The following table holds 9 crystals of space group C2/m that contain oxygen together with their density and mean nearest-neighbour distance, all calculated by me with MACE-MPA-0+D3(BJ) in MACE.

\begin{tabular}{lrr}
\hline
crystal & density (g/cm³) & mean nearest-neighbour distance (Å) \\
\hline
Ba2LaSbO6 & 6.439 & 2.200 \\
TiGe3O8 & 5.581 & 1.902 \\
Ca3MnO4 & 3.782 & 2.328 \\
Y6TaNbO14 & 5.833 & 2.104 \\
Zn2GeSn2O8 & 5.877 & 1.961 \\
Sc2Ge2O7 & 4.146 & 1.814 \\
Sr2TaBiO6 & 7.333 & 2.136 \\
LaYO3 & 6.127 & 2.306 \\
NaSc2AgO4 & 4.830 & 2.200 \\
\hline
\end{tabular}

Among these crystals, the mean nearest-neighbour distance of Ca3MnO4 is largest, at 2.328 Å, while that of Sc2Ge2O7 is smallest, at 1.814 Å. The mean nearest-neighbour distance and the density do not appear to be related in any clear way here.